This table holds the minimum optical phonon frequency and maximum zone-centre phonon frequency without LO shift of 17 crystals of space group R3m. The numbers come from PBEsol calculations run in the unnamed plane-wave code. The mean atomic mass is not a calculated result. It follows from the formula.

| crystal | mean atomic mass (u) | min. optical phonon at Γ (cm⁻¹) | max. phonon at Γ, no LO shift (cm⁻¹) |
|---|---|---|---|
| Sr2AgPt | 119.55 | 64.09 | 174 |
| GaInSb2 | 107.02 | 33.85 | 206 |
| GeSn4Te2S3 | 89.88 | 34.22 | 220 |
| GaIn4As5 | 90.36 | 31.40 | 246 |
| Ga3In2As5 | 81.34 | 33.73 | 261 |
| TiWGe | 101.45 | -92.18 | 283 |
| Zn2TeS | 72.60 | 51.49 | 298 |
| ZrHfWMo3 | 123.57 | 131.33 | 329 |
| Al4GaSbAs4 | 59.91 | 39.61 | 369 |
| CdGeBiP | 106.25 | 18.51 | 386 |
| In2O3 | 55.53 | 90.83 | 593 |
| GaBAs2 | 57.59 | 82.07 | 638 |
| TiTaVC2 | 60.76 | 111.62 | 684 |
| Ga2O3 | 37.49 | 125.73 | 699 |
| HfSiC2 | 57.65 | 125.38 | 776 |
| VWCO | 65.70 | 186.43 | 785 |
| InBPN | 42.65 | 140.06 | 953 |

TiWGe has the lowest minimum optical phonon frequency of all entries. VWCO has the highest minimum optical phonon frequency. As a rule, a higher maximum zone-centre phonon frequency without LO shift comes with a higher minimum optical phonon frequency. There may be exceptions.

The trend is not strict. For CdGeBiP the maximum zone-centre phonon frequency without LO shift is 386 cm⁻¹, for Sr2AgPt it is 174 cm⁻¹. So CdGeBiP has the higher maximum zone-centre phonon frequency without LO shift. But the minimum optical phonon frequency of CdGeBiP (18.51 cm⁻¹) is lower than that of Sr2AgPt (64.09 cm⁻¹). Group the crystals by whether they contain germanium. The 3 that do have a mean minimum optical phonon frequency of -13.15 cm⁻¹. Those that do not have a mean of 89.12 cm⁻¹. Check the table for negative frequencies. Each one is an imaginary frequency. When you find one, the structure is not stable in this form.